# Calculated formation energy and volume per atom of crystals of three elements

For 18 crystals of three elements we collect here the formation energy and volume per atom, obtained from calculations with SevenNet-l3i5 in SevenNet 0.13.0.

| crystal | structure | formation energy (eV/atom) | volume per atom (Å³) |
|---|---|---|---|
| CaY6Ag | P-6m2 | 0.11 | 31.42 |
| Bi2SbAs3 | Cm | 0.04 | 29.67 |
| Ge2TeS | P4/mmm | −0.06 | 23.96 |
| AlCu6Sn | Pmm2 | −0.10 | 13.39 |
| TiCr2Si6 | C222 | −0.42 | 12.70 |
| LiAu3O2 | R-3m | −0.47 | 16.27 |
| Cd5SeS4 | C2/m | −0.50 | 21.47 |
| NaLiTe2 | P6_3/mmc | −0.68 | 28.60 |
| TiCoSi | Pnma | −0.88 | 12.95 |
| ZrTi3Se8 | P-4m2 | −1.00 | 23.79 |
| HfTiN | Cmmm | −1.30 | 14.02 |
| LaAgO3 | R-3c | −1.67 | 13.98 |
| Mg4ZnO5 | I4/mmm | −2.42 | 9.76 |
| ScGaO3 | R3c | −2.65 | 11.00 |
| Ti3NbO8 | C2/m | −2.87 | 11.14 |
| SrZnF4 | P4/mmm | −3.01 | 13.78 |
| HfTi3O8 | C2/m | −3.13 | 11.19 |
| LuTaO4 | Pnc2 | −3.26 | 12.68 |

There is a general tendency for the formation energy to be higher where the volume per atom is larger. Compare ZrTi3Se8 with AlCu6Sn. Although ZrTi3Se8 has the larger volume per atom (23.79 Å³ versus 13.39 Å³), its formation energy of −1.00 eV/atom is lower than that of AlCu6Sn, which is −0.10 eV/atom.

For HfTiN and TiCr2Si6, the volume per atom values are 14.02 Å³ and 12.70 Å³, respectively, so HfTiN has the larger volume per atom. Its formation energy of −1.30 eV/atom is nevertheless lower than the −0.42 eV/atom of TiCr2Si6, which again goes against the tendency. Of the crystals in the table, CaY6Ag has the largest volume per atom, at 31.42 Å³, and Mg4ZnO5 the smallest, at 9.76 Å³. Although TiCr2Si6 and LuTaO4 share nearly the same volume per atom (12.70 Å³ versus 12.68 Å³), they differ clearly in formation energy, at −0.42 eV/atom and −3.26 eV/atom. For the 7 crystals that contain oxygen, the volume per atom averages 12.29 Å³. The other crystals in the table average 20.52 Å³.